Using PBEsol as implemented in Quantum ESPRESSO 7.5, we computed the maximum gap near the Fermi level and outward shift of the neighbours of 7 point defects in crystals that contain lithium. The table below summarizes these values.

```
crystal    crystal structure                                                                 defect  max. gap near the Fermi level (eV)  mean outward shift of neighbours (Å)
Li4CrMoO8               Amm2                      Cr-on-Li antisite (site 2 of 3), cell of 28 atoms                                1.23                                 -0.11
LiMgBi          half-Heusler                                    Li-on-Mg antisite, cell of 24 atoms                                0.50                                 -0.04
Li2NbSbO6                R-3                                    Nb-on-Sb antisite, cell of 40 atoms                                2.75                                 -0.01
LiAlO2                  R-3m                                           Li vacancy, cell of 27 atoms                                6.42                                  0.05
LiF                   I4/mmm  Li vacancy, −1.6% biaxial strain in the (001) plane, cell of 31 atoms                                9.20                                  0.08
Li2O            antifluorite                                           Li vacancy, cell of 23 atoms                                5.30                                  0.09
Na4LiF5                 R-3m                             Na vacancy (site 1 of 2), cell of 29 atoms                                6.51                                  0.14
```

- The maximum gap near the Fermi level ranges from 0.50 eV for the Li-on-Mg antisite in LiMgBi up to 9.20 eV for the Li vacancy in LiF.
- As a rule, though not without exceptions, a larger maximum gap near the Fermi level goes along with a larger outward shift of the neighbours in this set.
- Compare the Cr-on-Li antisite in Li4CrMoO8 with the Li-on-Mg antisite in LiMgBi. The maximum gap near the Fermi level is larger for the Cr-on-Li antisite in Li4CrMoO8 (1.23 eV against 0.50 eV), but the outward shift of the neighbours of the Cr-on-Li antisite in Li4CrMoO8 is smaller (-0.11 Å against -0.04 Å).